For 10 crystals of space group P4/nbm, the density, lattice parameter a and formation energy were calculated with MACE-MPA-0 using MACE. The results are given in the table. Values of the mean atomic mass were obtained from the formula, not from the calculations.

```
crystal    density (g/cm³)  a (Å)  mean atomic mass (u)  formation energy (eV/atom)
NiBi4                10.72   6.65                178.92                       0.022
SrHf2PbO6             8.84   5.80                 74.78                      −3.142
BaSrHf2O6             7.79   5.87                 67.79                      −3.530
HfTiO4                7.59   5.09                 48.39                      −3.411
LaGa6                 6.43   6.08                 79.61                      −0.380
ZrNbO4                6.00   5.18                 41.35                      −2.976
SrCaRu2O6             5.79   5.54                 42.58                      −1.913
CsErSe4               5.75   6.24                102.68                      −1.181
ZrTiO4                5.14   5.15                 33.85                      −3.311
LaAl6                 3.49   5.97                 42.97                      −0.203
```

The lattice parameter a tends to increase with the formation energy: crystals whose formation energy is higher mostly have a larger lattice parameter a. ZrNbO4 and BaSrHf2O6 do not follow this trend. ZrNbO4 has the higher formation energy (−2.976 eV/atom against −3.530 eV/atom), but its lattice parameter a is smaller (5.18 Å against 5.87 Å). LaAl6 and CsErSe4 also depart from the trend. LaAl6 has the higher formation energy (−0.203 eV/atom against −1.181 eV/atom) but the smaller lattice parameter a (5.97 Å against 6.24 Å). Among the listed crystals, the formation energy is highest for NiBi4 (0.022 eV/atom) and lowest for BaSrHf2O6 (−3.530 eV/atom). A mean formation energy of −3.047 eV/atom is found for the 6 crystals that contain oxygen, and one of −0.435 eV/atom for the rest.